## The surface energy, electron affinity, band gap and ionisation energy of films that contain magnesium

Below are calculated surface energy, electron affinity, band gap and ionisation energy for 11 films that contain magnesium. The calculations used r2SCAN and ran in VASP.

```
crystal            crystal structure    film  surface energy (J/m²)  electron affinity (eV)  band gap (eV)  ionisation energy (eV)
Mg5ZnO6(010)                    Cmmm   6.3 Å                   1.08                   1.652            2.9                   4.519
MgPbSe2(11-20)                  R-3m   4.1 Å                   0.25                   2.816            2.7                   5.490
MgPbSeS(11-20)                 P-6m2   3.9 Å                   0.19                   3.171            2.4                   5.602
MgZn2Te3(100)                   Imm2  10.9 Å                   0.33                   3.195            2.4                   5.629
MgZnCd3Te5(11-20)                R3m   4.5 Å                   0.24                   3.127            2.6                   5.746
Mg4HgTe5(100)                    I-4  10.2 Å                   0.52                   3.813            2.0                   5.800
Cs2MgCdBr6(10-10)              P-3m1  13.1 Å                   0.10                   2.059            4.0                   6.106
MgHg2S3(11-20)                  P3m1   4.1 Å                   0.30                   3.971            2.2                   6.139
MgTe(11-20)                 wurtzite   9.1 Å                   0.35                   2.850            3.3                   6.197
MgCd2S3(100)                  Pmn2_1   8.2 Å                   0.52                   3.823            2.6                   6.448
MgSiO3(001)                     C2/c   9.8 Å                   1.26                   2.668            3.8                   6.456
```

The band gap ranges from 2.0 eV for Mg4HgTe5(100) up to 4.0 eV for Cs2MgCdBr6(10-10). There is a clear trend. A larger electron affinity tends to come with a smaller band gap. A few crystals may break it. Not every crystal fits. MgCd2S3(100) has a larger electron affinity than MgPbSeS(11-20), 3.823 eV against 3.171 eV. Yet its band gap is larger, 2.6 eV against 2.4 eV.